Substitution energy and distance to the site's neighbours of point defects in crystals that contain molybdenum

The table lists substitution energy and distance to the site's neighbours for 9 point defects in crystals that contain molybdenum, calculated with r2SCAN in VASP 6.6.1.

```
crystal      crystal structure                             defect  substitution energy (eV)  mean distance to neighbours (Å)
W2MoSi4Ge2                Fmm2          V-doped, cell of 27 atoms                      −0.3                            2.612
TaNbAl12Mo2               Pmmm          W-doped, cell of 32 atoms                       0.5                            2.776
W2MoC3                   P-6m2          B-doped, cell of 24 atoms                       0.8                            2.220
TiMoCN                    P3m1          B-doped, cell of 32 atoms                       0.8                            2.223
WMoO6                   P4/nmm          V-doped, cell of 32 atoms                       1.0                            1.833
W2MoSi6                   C222         Re-doped, cell of 36 atoms                       1.3                            2.617
Al5Mo                   P6_322         Cd-doped, cell of 36 atoms                       1.5                            2.830
ReMoTe2S2                 Imm2         Sb-doped, cell of 24 atoms                       1.9                            2.707
MoS2                         –  As-doped, sheet, cell of 36 atoms                       2.2                            2.558
```

No clear link between substitution energy and distance to the site's neighbours appears in these data. Cd-doped Al5Mo has the largest distance to the site's neighbours (2.830 Å), V-doped WMoO6 the smallest distance to the site's neighbours (1.833 Å). For the 4 crystals that contain tungsten, the distance to the site's neighbours averages 2.321 Å. The remaining crystals average 2.619 Å.

Each defect is neutral, and its energy assumes exchange of atoms with the pure elements.